The following table covers 13 crystals that contain tungsten. The density and mean nearest-neighbour distance given there were calculated in SevenNet 0.13.0 with SevenNet-l3i5. The mean atomic mass in the table is not a result of the calculations. It follows directly from the formula.

| crystal | structure | mean atomic mass (u) | density (g/cm³) | mean nearest-neighbour distance (Å) |
|---|---|---|---|---|
| RuW | R-3m | 142.45 | 15.560 | 2.78 |
| CuW | Cmme | 123.69 | 14.569 | 2.55 |
| TiAlPtW | P4mm | 113.44 | 12.206 | 2.69 |
| WSi | CsCl type | 105.96 | 12.280 | 2.65 |
| Hf3W3Si2C4 | P3m1 | 99.27 | 12.331 | 2.30 |
| WN | wurtzite | 98.92 | 13.749 | 2.01 |
| HfTa2W2C5 | Imm2 | 96.81 | 14.365 | 2.20 |
| WB2 | R-3m | 68.49 | 12.251 | 1.95 |
| WO3 | P6/mmm | 57.96 | 6.130 | 1.93 |
| WSnO5 | I4mm | 54.65 | 4.714 | 1.89 |
| Ti2WMoC4 | C2/m | 52.95 | 8.532 | 2.17 |
| CoNi2WSi8 | P2/m | 48.74 | 5.811 | 2.34 |
| TiWO5 | Cc | 44.53 | 6.226 | 1.86 |

In the table, RuW has the largest mean nearest-neighbour distance and TiWO5 the smallest mean nearest-neighbour distance, with values of 2.78 Å and 1.86 Å respectively. There is a general tendency for the mean nearest-neighbour distance to be larger where the mean atomic mass is higher. An exception can be seen in WN, whose mean atomic mass (98.92 u) is higher than that of CoNi2WSi8 (48.74 u), while its mean nearest-neighbour distance (2.01 Å) is smaller than that of CoNi2WSi8 (2.34 Å). A further exception concerns WB2 and Ti2WMoC4: WB2 has the higher mean atomic mass of the two (68.49 u against 52.95 u), yet its mean nearest-neighbour distance is smaller than that of Ti2WMoC4 (1.95 Å against 2.17 Å).

Whether each of these crystals can be made is not something these calculations reveal, and a number of them exist only on paper.